We start with a table of 7 hydrogen interstitials. Its columns show the maximum shift of a host atom, defect formation energy and maximum gap near the Fermi level, each calculated with the unnamed code at the PBEsol level.

| crystal | crystal structure | defect | max. shift of a host atom (Å) | defect formation energy (eV) | max. gap near the Fermi level (eV) |
|---|---|---|---|---|---|
| GaBO3 | R-3c | H interstitial, cell of 41 atoms | 0.169 | 2.91 | 4.110 |
| HfO2 | Pca2_1 | H interstitial, cell of 25 atoms | 0.136 | 2.63 | 4.212 |
| GaP | wurtzite | H interstitial, cell of 37 atoms | 0.481 | 1.84 | 0.822 |
| InCl | Cmcm | H interstitial, cell of 25 atoms | 0.387 | 1.38 | 0.499 |
| SiGe3Sn2N8 | R3m | H interstitial, cell of 29 atoms | 0.370 | 1.21 | 1.434 |
| MgNb2S4 | Pnnm | H interstitial, cell of 29 atoms | 0.059 | 0.88 | 0.256 |
| Ca2Ti2MnO8 | C2/m | H interstitial, cell of 27 atoms | 0.247 | 0.42 | 1.100 |

The maximum shift of a host atom ranges from 0.059 Å for the H interstitial in MgNb2S4 up to 0.481 Å for the H interstitial in GaP. If you compare the maximum gap near the Fermi level with the maximum shift of a host atom, you will not find any clear pattern here. Among the crystals in the table, 3 contain oxygen. Their mean maximum shift of a host atom is 0.184 Å, whereas the mean for the others is 0.324 Å. Here the defects carry no charge, and atoms are taken from or given to the pure elements.